**Crystals that contain niobium: mean nearest-neighbour distance, density and formation energy**

Using VASP 6.6.1 at the PBEsol level, we calculated the mean nearest-neighbour distance, density and formation energy of 10 crystals that contain niobium. The values are listed below.

| crystal | structure | mean nearest-neighbour distance (Å) | density (g/cm³) | formation energy (eV/atom) |
|---|---|---|---|---|
| Nb5Te4 | I4/m | 2.776 | 8.46 | -0.42 |
| NbIr | Pmma | 2.744 | 15.14 | -0.52 |
| NbFe6Sn6 | P6/mmm | 2.667 | 9.06 | -0.04 |
| Nb6GaIn | Pm-3 | 2.615 | 8.82 | -0.10 |
| TiNb3Co8 | P-4m2 | 2.459 | 9.16 | -0.24 |
| Ba3NbSn2O9 | P-3m1 | 2.210 | 6.78 | -2.53 |
| Hf2NbN3 | Cmcm | 2.205 | 12.31 | -1.73 |
| KScNb2O6 | Amm2 | 2.068 | 4.75 | -2.67 |
| TiNb3O8 | C222 | 1.981 | 5.45 | -2.74 |
| TiNbIr2O8 | Imm2 | 1.951 | 8.28 | -1.91 |

The highest density here is that of NbIr, 15.14 g/cm³, and the lowest is found for KScNb2O6, 4.75 g/cm³. The formation energy and the density broadly move together. A crystal with a higher formation energy will usually have a higher density, though not always. The trend does not hold everywhere. Compare NbFe6Sn6 and NbIr, with a formation energy of -0.04 eV/atom and -0.52 eV/atom respectively. Although NbFe6Sn6 has the higher formation energy, its density of 9.06 g/cm³ is lower than the 15.14 g/cm³ found for NbIr. Nb6GaIn likewise does not follow the trend when set against Hf2NbN3. Its formation energy is higher (-0.10 eV/atom versus -1.73 eV/atom), whereas its density is lower (8.82 g/cm³ versus 12.31 g/cm³). Of the crystals in the table, 4 contain oxygen. Their mean density is 6.31 g/cm³, whereas that of the rest is 10.49 g/cm³.